## Calculated density, volume per atom and maximum zone-centre phonon frequency without LO shift for crystals with the rock-salt structure

I calculated the density, volume per atom and maximum zone-centre phonon frequency without LO shift of 15 crystals with the rock-salt structure with TPSS in VASP, and the results are in the table below.

```
crystal	density (g/cm³)	volume per atom (Å³)	max. phonon at Γ, no LO shift (cm⁻¹)
TiN	5.4	9.57	542.2
HfN	13.8	11.59	507.9
ZrN	7.2	12.10	496.4
HfC	12.7	12.49	440.2
VN	6.2	8.69	417.0
CeN	8.0	15.95	319.8
ScN	4.3	11.49	316.7
InN	8.3	12.87	289.2
CeS	6.3	22.70	287.5
CaO	3.3	14.00	276.8
CdO	8.0	13.34	262.2
HfGe	10.7	19.44	230.1
CdS	5.8	20.59	138.9
PbS	7.4	26.68	80.2
PbSe	8.0	29.77	54.3
```

PbSe has the largest volume per atom in the table, 29.77 Å³, and VN the smallest, 8.69 Å³. On the whole, the maximum zone-centre phonon frequency without LO shift tends to be lower where the volume per atom is larger. HfN and VN go against this. The volume per atom of HfN is larger (11.59 Å³ against 8.69 Å³), but its maximum zone-centre phonon frequency without LO shift is higher than that of VN (507.9 cm⁻¹ against 417.0 cm⁻¹). The same happens with HfC and ScN. Although HfC has a larger volume per atom than ScN (12.49 Å³ versus 11.49 Å³), it has a maximum zone-centre phonon frequency without LO shift of 440.2 cm⁻¹, which is higher than the 316.7 cm⁻¹ found for ScN. No uniform trend of the volume per atom accompanies the steps down the group in TiN 9.57 Å³, ZrN 12.10 Å³, HfN 11.59 Å³.